The lattice parameter a and band gap listed here for 8 crystals of space group P-43m that contain nitrogen are calculated values. We obtained them with SCAN in VASP.

```
crystal   a (Å)  band gap (eV)
Ga4As3N  5.3763            0.0
In4AsN3  5.2659            0.0
Ga4SbN3  4.9440            0.0
Sc3InN4  4.8999            2.7
Ga4AsN3  4.7984            0.0
B4P3N    4.3195            0.7
B4PN3    3.8798            2.2
AlB3N4   3.8171            4.1
```

Of the crystals listed, Ga4As3N has the largest lattice parameter a (5.3763 Å) and AlB3N4 the smallest (3.8171 Å). Across the table, a larger band gap tends to go with a smaller lattice parameter a. Compare Sc3InN4 with B4P3N. Although Sc3InN4 has the larger band gap (2.7 eV, against 0.7 eV), its lattice parameter a of 4.8999 Å is larger than the 4.3195 Å of B4P3N. Averaging the lattice parameter a over the 3 crystals that contain boron gives 4.0055 Å. The same average over the other crystals gives 5.0569 Å.